This memo covers 14 crystals with the rock-salt structure. Their transverse speed of sound, elastic constant C44 and mean nearest-neighbour distance were calculated with SIESTA using PBE, and the results are tabulated below.

| crystal | transverse speed of sound (km/s) | C44 (GPa) | mean nearest-neighbour distance (Å) |
|---|---|---|---|
| RbF | 2.128 | 13.93 | 2.860 |
| LaSe | 2.318 | 17.70 | 3.068 |
| SnS | 2.472 | 19.42 | 2.940 |
| LiCl | 3.383 | 24.17 | 2.588 |
| LaAs | 2.610 | 29.53 | 3.105 |
| YAs | 3.107 | 40.24 | 2.913 |
| YP | 3.737 | 47.79 | 2.835 |
| ScP | 4.357 | 49.82 | 2.657 |
| TiP | 4.421 | 56.20 | 2.500 |
| ScN | 6.064 | 166.89 | 2.258 |
| TiC | 6.110 | 169.91 | 2.170 |
| HfC | 3.822 | 173.86 | 2.329 |
| TaC | 3.939 | 181.06 | 2.241 |
| AlN | 7.430 | 312.66 | 2.039 |

Crystals whose mean nearest-neighbour distance is larger mostly show a lower transverse speed of sound. This does not hold for every pair. LaAs has the larger mean nearest-neighbour distance (3.105 Å against 2.860 Å for RbF), yet its transverse speed of sound is higher: 2.610 km/s against 2.128 km/s. The comparison of ScP with HfC also runs counter to the pattern. The mean nearest-neighbour distance is larger for ScP (2.657 Å against 2.329 Å), whereas the transverse speed of sound of ScP is higher (4.357 km/s against 3.822 km/s). The mean nearest-neighbour distance ranges from 2.039 Å for AlN to 3.105 Å for LaAs. ScN and TaC have nearly the same mean nearest-neighbour distance (2.258 Å and 2.241 Å) but clearly different transverse speeds of sound (6.064 km/s and 3.939 km/s).